## Outward shift of the neighbours and maximum shift of a host atom of point defects in crystals that contain aluminium

For 12 point defects in crystals that contain aluminium, the outward shift of the neighbours and maximum shift of a host atom were calculated with PBEsol using Quantum ESPRESSO. The results are collected in the following table.

```
crystal	crystal structure	defect	mean outward shift of neighbours (Å)	max. shift of a host atom (Å)
InAlN2	P3m1	Al vacancy, cell of 35 atoms	0.35	0.40
Al2GaInO6	Cm	Al vacancy (6-fold site), cell of 29 atoms	0.31	0.48
AlB4P2N3	Cm	N vacancy (site 2 of 3), cell of 29 atoms	0.27	1.31
AlIn2N3	Cmc2_1	In-on-Al antisite, cell of 36 atoms	0.20	0.20
AlCuTe2	P-3m1	Te-on-Cu antisite, cell of 36 atoms	0.17	0.23
AlIn3N4	P3m1	In-on-Al antisite, cell of 32 atoms	0.17	0.19
Y2Sc3AlN6	Cm	N vacancy (next to 1 Sc and 4 Y), cell of 35 atoms	0.05	0.15
AlIr	CsCl type	Al-on-Ir antisite, cell of 32 atoms	0.04	0.05
Na2AlCoO4	C2/m	O vacancy (next to 2 Al and 1 Co), cell of 31 atoms	0.02	0.15
AlGa4InN6	P3m1	Al-on-Ga antisite (site 1 of 4), cell of 36 atoms	-0.05	0.05
Al2AsP	R3m	P-on-As antisite, +4.5% biaxial strain in the (0001) plane, cell of 28 atoms	-0.06	0.07
AlGaIn2O6	P-6m2	O vacancy (next to 3 Ga), cell of 29 atoms	-0.11	0.11
```

Ordering the crystals by maximum shift of a host atom shows that the outward shift of the neighbours mostly follows. Those with a larger maximum shift of a host atom usually have a larger outward shift of the neighbours. Against this tendency, the O vacancy in AlGaIn2O6 has a larger maximum shift of a host atom than the Al-on-Ir antisite in AlIr (0.11 Å and 0.05 Å) but a smaller outward shift of the neighbours (-0.11 Å and 0.04 Å). Among the entries, the Al vacancy in InAlN2 has the largest outward shift of the neighbours, at 0.35 Å, and the O vacancy in AlGaIn2O6 has the smallest outward shift of the neighbours, at -0.11 Å.